**Calculated surface energy, ionisation energy and band gap of films that contain barium**

Below are PBE values of surface energy, ionisation energy and band gap for 8 films that contain barium, all calculated with VASP.

| crystal | crystal structure | film | surface energy (J/m²) | ionisation energy (eV) | band gap (eV) |
|---|---|---|---|---|---|
| BaF2(111) | fluorite | 14.4 Å | 0.28 | 7.21 | 6.081 |
| BaWO4(001) | I4_1/a | 12.9 Å | 0.34 | 6.92 | 4.485 |
| BaI2(001) | Pnma | 10.8 Å | 0.05 | 6.63 | 4.109 |
| BaAg2SnSe4(001) | I222 | 8.6 Å | 0.19 | 5.14 | 0.979 |
| BaS2(010) | C2/c | 9.6 Å | 0.53 | 4.40 | 1.738 |
| BaTe(110) | rock salt | 12.5 Å | 0.51 | 3.85 | 1.239 |
| Ba2TiO4(001) | I4/mmm | 6.7 Å | 0.35 | 3.26 | 1.865 |
| BaLi2Si(100) | Pmmn | 4.7 Å | 0.48 | 2.43 | 0.150 |

Across the table, a higher ionisation energy and a larger band gap generally occur together. BaAg2SnSe4(001) runs against this trend: its ionisation energy is higher than that of Ba2TiO4(001) (5.14 eV against 3.26 eV), yet its band gap is smaller (0.979 eV against 1.865 eV). Of all entries, BaF2(111) has the largest band gap, at 6.081 eV, and BaLi2Si(100) the smallest band gap, at 0.150 eV.